Ruthenium-doped crystals that contain iridium, distance to the site's neighbours, density of states near the Fermi level and change in volume per atom

This entry collects 6 ruthenium-doped crystals that contain iridium. For each one I list the distance to the site's neighbours, density of states near the Fermi level and change in volume per atom, calculated in the unnamed plane-wave code at the HSE06 level.

```
crystal  crystal structure                      defect  mean distance to neighbours (Å)  DOS within 0.4 eV of the Fermi level (states/eV per atom)  change in volume (%)
Ir5Sn7                I4mm  Ru-doped, cell of 36 atoms                            2.725                                                       0.32                −0.188
Ir3W              P6_3/mmc  Ru-doped, cell of 24 atoms                            2.709                                                       0.41                −0.221
VIr3            Cu3Au type  Ru-doped, cell of 32 atoms                            2.667                                                       0.36                −0.119
V3Ir                 Pm-3n  Ru-doped, cell of 32 atoms                            2.638                                                       0.39                −0.116
IrGe4               P3_121  Ru-doped, cell of 30 atoms                            2.515                                                       0.18                −0.012
IrO2              P4_2/mnm  Ru-doped, cell of 24 atoms                            1.957                                                       0.36                −0.308
```

The distance to the site's neighbours of Ru-doped Ir5Sn7, 2.725 Å, is the largest distance to the site's neighbours here, while that of Ru-doped IrO2, 1.957 Å, is the smallest distance to the site's neighbours. In these crystals the density of states near the Fermi level and the distance to the site's neighbours look unrelated.